For each of 12 crystals that contain aluminium, the workflow calculated the shear modulus, bulk modulus, transverse speed of sound and density with PBEsol, using the unnamed code. The results are collected in the following table.

\begin{tabular}{lrrrrr}
\hline
crystal & structure & shear modulus (GPa) & bulk modulus (GPa) & transverse speed of sound (km/s) & density (g/cm³) \\
\hline
Ta3AlC & Pm-3m & 17.04 & 220.46 & 1.164 & 12.578 \\
AlGaIn2S6 & P-6m2 & 29.98 & 82.81 & 2.681 & 4.170 \\
Al2In2SbP3 & Amm2 & 32.94 & 66.66 & 2.811 & 4.169 \\
Al2SbAs & Pmn2\_1 & 33.58 & 61.61 & 2.887 & 4.028 \\
ThAlRh & P-62m & 45.78 & 128.11 & 2.137 & 10.023 \\
Al4GaP5 & I-4 & 46.91 & 86.55 & 4.163 & 2.707 \\
NbAl5 & R-3c & 87.04 & 111.78 & 4.709 & 3.926 \\
NaLiAl2O4 & C2/m & 100.49 & 142.94 & 5.383 & 3.468 \\
NbAlO4 & P2\_1 & 109.68 & 224.77 & 4.589 & 5.208 \\
AlWMoC & P3m1 & 119.80 & 237.73 & 3.419 & 10.247 \\
Ti3AlN2 & P6\_3/mmc & 134.66 & 189.92 & 5.346 & 4.712 \\
Sc3AlN4 & P4/mmm & 167.27 & 216.43 & 6.246 & 4.287 \\
\hline
\end{tabular}

Among all entries, Sc3AlN4 shows the highest transverse speed of sound and Ta3AlC the lowest transverse speed of sound, with values of 6.246 km/s and 1.164 km/s respectively. As a broad tendency, the crystals with a higher shear modulus are also the ones with a higher transverse speed of sound, though not in every case. One exception is AlWMoC compared with NbAl5. Although the shear modulus of AlWMoC is higher, at 119.80 GPa against 87.04 GPa, its transverse speed of sound of 3.419 km/s is lower than the 4.709 km/s of NbAl5.